### Calculated gap between filled and empty levels and defect formation energy of tellurium vacancies

Listed in the table are the gap between filled and empty levels and defect formation energy of 8 tellurium vacancies, computed with rev-vdW-DF2 using the CP2K 2026.2 code.

| crystal | crystal structure | defect | gap between filled and empty levels (eV) | defect formation energy (eV) |
|---|---|---|---|---|
| W2Mo2Te7S | Pm | Te vacancy (site 6 of 7), cell of 23 atoms | 0.000 | 2.386 |
| W3MoTe4Se4 | Pm | Te vacancy (site 1 of 4), cell of 23 atoms | 0.000 | 2.643 |
| Ge2BiSb3Te8 | Pm | Te vacancy (site 8 of 8), cell of 27 atoms | 0.109 | 1.534 |
| WMoTe4 | P-6m2 | Te vacancy (next to 3 Mo), cell of 23 atoms | 0.121 | 2.954 |
| Mo4Te6SeS | Pm | Te vacancy (site 4 of 6), cell of 23 atoms | 0.188 | 2.671 |
| SnSb2Te4 | R-3m | Te vacancy (3-fold site), cell of 27 atoms | 0.269 | 1.659 |
| Ge2PbTe2Se | P3m1 | Te vacancy (6-fold site), cell of 23 atoms | 0.396 | 2.344 |
| ScGe2SbTe5 | P3m1 | Te vacancy (next to 3 Ge and 3 Sc), cell of 35 atoms | 0.511 | 2.791 |

The Te vacancy in W2Mo2Te7S and the Te vacancy in Ge2PbTe2Se have nearly the same defect formation energy, 2.386 eV and 2.344 eV, but clearly different values of gap between filled and empty levels: 0.000 eV and 0.396 eV. In this table the defect formation energy and the gap between filled and empty levels show no clear relation to each other. If we separate out the 3 crystals that contain tungsten, their gap between filled and empty levels averages 0.040 eV, against 0.295 eV for the others. We treat every defect as neutral, and the defect energies assume that atoms are exchanged with the pure elements.